Values of density and volume per atom in crystals of space group P6_3/mmc that contain arsenic

For 6 crystals of space group P6_3/mmc that contain arsenic, we calculated the density and volume per atom with revPBE, using GPAW. The results are collected in the table below. Unlike the calculated values, the mean atomic mass comes from the formula rather than from the calculations.

| crystal | density (g/cm³) | mean atomic mass (u) | volume per atom (Å³) |
|---|---|---|---|
| LiBeAs | 3.110 | 30.3 | 16.18 |
| NaBeAs | 2.991 | 35.6 | 19.79 |
| BeCuAs | 5.521 | 49.2 | 14.79 |
| BeAgAs | 6.060 | 63.9 | 17.52 |
| BeInAs | 5.106 | 66.3 | 21.55 |
| ZrAs | 6.638 | 83.1 | 20.78 |

The volume per atom ranges from 14.79 Å³ for BeCuAs to 21.55 Å³ for BeInAs. Broadly, where the volume per atom is larger, the mean atomic mass is higher too. LiBeAs and BeCuAs run against this pattern. LiBeAs has the larger volume per atom (16.18 Å³ vs. 14.79 Å³), and still its mean atomic mass, 30.3 u, is lower than the 49.2 u found for BeCuAs.